I ran r2SCAN+rVV10 calculations in the unnamed code for 7 arsenic-doped crystals that contain selenium, and the table gives the distance to the site's neighbours and substitution energy that came out of them.

\begin{tabular}{lrrrr}
\hline
crystal & crystal structure & defect & mean distance to neighbours (Å) & substitution energy (eV) \\
\hline
WMo2Te4Se2 & P-6m2 & As-doped, cell of 36 atoms & 2.54 & 0.748 \\
Mg3Pb4Se4S3 & R3m & As-doped, cell of 42 atoms & 2.85 & 1.937 \\
W4SeS7 & P3m1 & As-doped, cell of 48 atoms & 2.54 & 1.683 \\
CdSe & rock salt & As-doped, cell of 54 atoms & 2.79 & 2.011 \\
PdSeS & P2\_1/c & As-doped, cell of 24 atoms & 2.39 & 0.155 \\
Mo4Te4Se3S & P3m1 & As-doped, cell of 36 atoms & 2.54 & 0.579 \\
NbW3Se8 & P-6m2 & As-doped, cell of 36 atoms & 2.53 & 1.582 \\
\hline
\end{tabular}

Crystals with a higher substitution energy mostly have a larger distance to the site's neighbours as well. Compare As-doped NbW3Se8 with As-doped Mo4Te4Se3S. Although As-doped NbW3Se8 has the higher substitution energy, 1.582 eV against 0.579 eV, its distance to the site's neighbours of 2.53 Å is smaller than that of As-doped Mo4Te4Se3S, 2.54 Å. The substitution energy ranges from 0.155 eV for As-doped PdSeS to 2.011 eV for As-doped CdSe. All defects here are neutral. Their energies refer to atoms exchanged with the pure elements.